This entry records effective electron mass, volume per atom and band gap for 20 crystals that contain chlorine. None of the values are measured: each comes from a PBEsol calculation in GPAW.

```
crystal                 electron mass (mₑ)  volume per atom (Å³)  band gap (eV)
K2Na2H3Cl (I4/mmm)                    0.56                21.591            2.5
CsKICl (P4/mmm)                       0.41                45.197            3.9
Ag5Br2Cl3 (Immm)                      0.22                21.313            0.6
CsCdBrCl2 (P4/mmm)                    0.21                29.655            1.2
Cs2Pb2Br3Cl3 (Pmmm)                   0.19                37.912            1.4
SnSbClO2 (Cmcm)                       0.31                17.467            1.4
Ca3PCl3 (Pm-3m)                       0.43                25.417            1.7
Cs2SnPbBrCl5 (I4mm)                   0.23                35.287            1.2
Cs2SiCl5F (I4mm)                      0.66                28.239            3.7
TlCl (rock salt)                      0.32                31.533            2.0
BaCl2 (Pnma)                          0.69                28.381            4.9
Rb2K3Cl5 (C2/m)                       0.38                27.250            5.0
KInBrCl (P4mm)                        0.33                27.887            2.4
Cs2BaSnBr2Cl4 (I4/mmm)                0.49                39.459            3.1
Cs4PCl (P-6m2)                        0.25                38.831            0.3
Cs2Ge2BrCl5 (Cmmm)                    0.10                29.144            0.5
RbHClF (Ima2)                         0.46                21.263            5.1
Rb5Br2Cl3 (Immm)                      0.40                36.886            4.4
CsRbSnCl6 (F-43m)                     0.51                29.503            2.5
Cs2SiCl3F3 (Fmm2)                     0.57                25.693            4.6
```

Where the band gap is larger, the effective electron mass is mostly larger as well, though not in every case. It does not hold for Rb2K3Cl5 against K2Na2H3Cl: band gap 5.0 eV against 2.5 eV, but effective electron mass 0.38 mₑ against 0.56 mₑ, so the effective electron mass of Rb2K3Cl5 is smaller. For effective electron mass, the extremes are BaCl2 at 0.69 mₑ and Cs2Ge2BrCl5 at 0.10 mₑ, the former being the largest and the latter the smallest in the set.